Computed formation energy and mean nearest-neighbour distance of crystals of three elements

I ran MACE-MPA-0 calculations in MACE for 8 crystals of three elements, and the table gives the formation energy and mean nearest-neighbour distance that came out of them.

```
crystal   structure  formation energy (eV/atom)  mean nearest-neighbour distance (Å)
ZrTiN2         P3m1                       -1.72                                 2.20
ZrSiO4       I4_1/a                       -3.20                                 1.75
BaNi2Ge2     I4/mmm                       -0.46                                 2.59
Lu2GeTe       I-42d                       -0.56                                 2.79
CdHg3Te4      P-43m                       -0.27                                 2.88
MgCd3O4       P-43m                       -1.54                                 2.09
Zn3Sb2O8     P2_1/c                       -1.44                                 1.93
TaNbN2           C2                       -1.09                                 2.22
```

A higher formation energy usually goes with a larger mean nearest-neighbour distance here. The tendency does not hold for Zn3Sb2O8 and ZrTiN2. The formation energy of Zn3Sb2O8 is -1.44 eV/atom and that of ZrTiN2 is -1.72 eV/atom, but the mean nearest-neighbour distance of Zn3Sb2O8, 1.93 Å, is smaller than the 2.20 Å of ZrTiN2. I find the highest formation energy for CdHg3Te4, -0.27 eV/atom, and the lowest for ZrSiO4, -3.20 eV/atom.